**Calculated density of states near the Fermi level, volume per atom and density of crystals that contain indium**

The following table collects density of states near the Fermi level, volume per atom and density for 8 crystals that contain indium. These are calculated values, obtained with r2SCAN using the unnamed plane-wave code.

| crystal | DOS within 0.2 eV of the Fermi level (states/eV per atom) | volume per atom (Å³) | density (g/cm³) |
|---|---|---|---|
| Ga2In2As3N (R3m) | 0.076 | 22.2 | 5.7 |
| GaInSbN (Pmc2_1) | 0.096 | 21.2 | 6.3 |
| Sr2InPd2 (C2/c) | 0.372 | 25.7 | 6.5 |
| LaInSb (I4_1md) | 0.381 | 31.2 | 6.7 |
| InTe (rock salt) | 0.469 | 30.2 | 6.7 |
| In4NiCu (P4/mmm) | 0.340 | 20.1 | 8.0 |
| ThInTe (P4/nmm) | 0.546 | 29.8 | 8.8 |
| InRh (CsCl type) | 0.522 | 16.4 | 11.0 |

There is a tendency in the table for the density of states near the Fermi level to be higher where the density is higher. We should not read too much into this tendency. For In4NiCu the density is 8.0 g/cm³ and for LaInSb it is 6.7 g/cm³, so In4NiCu has the higher density. Its density of states near the Fermi level, however, is lower, at 0.340 states/eV per atom against 0.381 states/eV per atom. The density ranges from 5.7 g/cm³ for Ga2In2As3N to 11.0 g/cm³ for InRh.